We calculated the Debye temperature and Young's modulus of 11 crystals that contain cobalt with EAM, using LAMMPS, and collected the results in the table.

| crystal | structure | elastic Debye temperature (K) | Young's modulus (GPa) |
|---|---|---|---|
| CoCuAg2 | C2/m | 289.04 | 116.1 |
| CoAg | Fdd2 | 289.75 | 116.2 |
| Co4NiPt2 | C2/m | 299.68 | 154.3 |
| Co2AgPd | P2/m | 333.47 | 154.7 |
| Fe3Co2Pd5 | C2/m | 336.80 | 157.3 |
| CoNi3Pd2 | Amm2 | 337.89 | 146.8 |
| FeCo2Ni4Pt | P-4m2 | 358.34 | 172.2 |
| CoCu | Cm | 384.41 | 157.2 |
| Co4Ni5Cu3 | Pmm2 | 427.34 | 192.1 |
| Co3Ni5 | P2/m | 441.01 | 202.0 |
| CoMo2 | I4/mcm | 494.54 | 326.1 |

In most cases a crystal with a higher Young's modulus than another also has a higher Debye temperature. Not every pair follows this. For Co2AgPd and CoNi3Pd2 the Young's modulus is 154.7 GPa and 146.8 GPa, and the Debye temperature is 333.47 K and 337.89 K, so Co2AgPd has the higher Young's modulus but the lower Debye temperature. Averaged over the 3 crystals that contain silver, the Young's modulus is 129.0 GPa. The remaining crystals average 188.5 GPa.